### Crystals that contain lithium: elastic constant C11, elastic constant C13, Young's modulus and mean nearest-neighbour distance

The numbers in this table are calculated, not measured: elastic constant C11, elastic constant C13, Young's modulus and mean nearest-neighbour distance for 16 crystals that contain lithium, from PET-OMAD-S runs in UPET.

| crystal | C11 (GPa) | C13 (GPa) | Young's modulus (GPa) | mean nearest-neighbour distance (Å) |
|---|---|---|---|---|
| CsLi3S2 (P-3m1) | 15 | 7 | 9.85 | 2.4838 |
| LiI (wurtzite) | 19 | 11 | 9.91 | 2.7413 |
| Li6MgZn (P4/mmm) | 41 | 19 | 21.58 | 2.8100 |
| LiInTe2 (I-42d) | 36 | 22 | 31.15 | 2.7433 |
| CsLiSe (P4/nmm) | 39 | 14 | 33.77 | 2.9494 |
| LiLaAg2 (P4/mmm) | 78 | 34 | 40.62 | 3.1056 |
| Li2Ga2InAs (P3m1) | 73 | 28 | 42.75 | 2.7015 |
| LiIn2CuS4 (I-4) | 68 | 47 | 53.18 | 2.3468 |
| LiSbTe2 (R-3m) | 61 | 16 | 53.19 | 2.9893 |
| LiGaS2 (I-42d) | 65 | 39 | 56.02 | 2.3117 |
| BaLiSb (P6_3/mmc) | 68 | 18 | 56.03 | 3.0768 |
| LiW6Se8 (R-3) | 79 | 47 | 66.25 | 2.5331 |
| Li2CuSb (P6_3/mmc) | 126 | 5 | 72.43 | 2.6332 |
| Li4Al2CdPd (R3m) | 111 | 23 | 74.06 | 2.6086 |
| Li2NbF6 (P-31m) | 94 | 46 | 80.59 | 1.9927 |
| Li2NbBiO6 (R-3) | 208 | 89 | 177.57 | 1.9714 |

The elastic constant C11 runs from 15 GPa for CsLi3S2 up to 208 GPa for Li2NbBiO6. On the whole, crystals with a higher Young's modulus also have a higher elastic constant C11, though not every pair follows this. Compare LiGaS2 with LiLaAg2: Young's modulus is 56.02 GPa and 40.62 GPa, elastic constant C11 is 65 GPa and 78 GPa. So LiGaS2 has the higher Young's modulus but the lower elastic constant C11.